The values in the following table are density of states near the Fermi level and substitution energy for 8 point defects in crystals that contain palladium, all computed with r2SCAN in VASP.

```
crystal     crystal structure                      defect  DOS within 0.4 eV of the Fermi level (states/eV per atom)  substitution energy (eV)
In7Pd3                  Im-3m  Pt-doped, cell of 40 atoms                                                       0.22                      −0.3
Pd5GeSn                P4/mmm  Mg-doped, cell of 28 atoms                                                       0.23                      −0.2
NiPdSi2                Pmn2_1  Ag-doped, cell of 32 atoms                                                       0.29                       2.3
Cu3Pd              Cu3Au type  Au-doped, cell of 32 atoms                                                       0.31                       0.1
Pd3P                     Pnma  Te-doped, cell of 32 atoms                                                       0.36                       1.6
CaNbPd6                P4/mmm  Mg-doped, cell of 32 atoms                                                       0.42                       0.1
NiCuPd4Sn2               Pmmm  Zn-doped, cell of 32 atoms                                                       0.43                       0.2
TiPd3                P6_3/mmc  Hf-doped, cell of 48 atoms                                                       0.43                      −0.8
```

Sorting by substitution energy does not bring the densities of states near the Fermi level into any recognisable order.

The energies listed are for neutral defects, where atoms are exchanged with the pure elements.